# Formation energy, band gap and effective hole mass of crystals of space group P-1

The table lists formation energy, band gap and effective hole mass for 7 crystals of space group P-1. All values were calculated with PBEsol in VASP.

| crystal | formation energy (eV/atom) | band gap (eV) | hole mass (mₑ) |
|---|---|---|---|
| Si4GeSn | 0.0533 | 0.375 | 0.165 |
| PdPtSe2S2 | -0.2913 | 0.394 | 0.673 |
| Tl2SnSe3 | -0.3377 | 0.577 | 0.349 |
| K2SnSe3 | -0.8602 | 1.606 | 0.778 |
| Rb4GeO4 | -1.6789 | 2.631 | 4.111 |
| Sr2SeSO6 | -2.1480 | 3.480 | 2.551 |
| Cs3Mg3Br5Cl4 | -1.8964 | 4.106 | 1.214 |

- The trend is negative. A higher formation energy usually comes with a smaller band gap.
- Compare Cs3Mg3Br5Cl4 with Sr2SeSO6. The formation energy of Cs3Mg3Br5Cl4 is higher, at -1.8964 eV/atom against -2.1480 eV/atom. The band gap of Cs3Mg3Br5Cl4 is larger, at 4.106 eV against 3.480 eV. This breaks the trend.
- Split the table by whether the crystals contain tin. The 3 that do average -0.3815 eV/atom in formation energy. The rest average -1.5037 eV/atom.
- Si4GeSn has the highest formation energy in the table: 0.0533 eV/atom. Sr2SeSO6 has the lowest: -2.1480 eV/atom.